### Computed lattice parameters a for crystals of space group R-3m that contain antimony

Here we summarize PBE+D3(BJ) calculations in Quantum ESPRESSO 7.5 of the lattice parameters a for 12 crystals of space group R-3m that contain antimony. The column with the mean atomic mass needs no calculation, since it follows from the formula.

| crystal | mean atomic mass (u) | a (Å) |
|---|---|---|
| Al2SbP | 51.67 | 3.6578 |
| Sb2S3 | 67.94 | 3.8849 |
| Sb2Se3 | 96.09 | 4.0265 |
| NaSbSe2 | 75.67 | 4.0895 |
| LiSbBr4 | 74.72 | 4.1033 |
| Sb2TeSe2 | 105.81 | 4.1133 |
| Sb2Te2Se | 115.54 | 4.1923 |
| Sb2Te3 | 125.26 | 4.2792 |
| Sb8Te9 | 124.85 | 4.2864 |
| Sb | 121.76 | 4.3241 |
| BiSbTe3 | 142.71 | 4.3298 |
| NaSbTe2 | 99.99 | 4.3558 |

As a rule, the mean atomic mass is higher where the lattice parameter a is larger, with some exceptions. One exception is NaSbTe2, with a lattice parameter a of 4.3558 Å and a mean atomic mass of 99.99 u, compared with Sb2Te3, with a lattice parameter a of 4.2792 Å and a mean atomic mass of 125.26 u. Its lattice parameter a is larger, but its mean atomic mass is lower. Averaged over the 6 crystals that contain tellurium, the lattice parameter a is 4.2595 Å. For the rest of the table it is 4.0144 Å.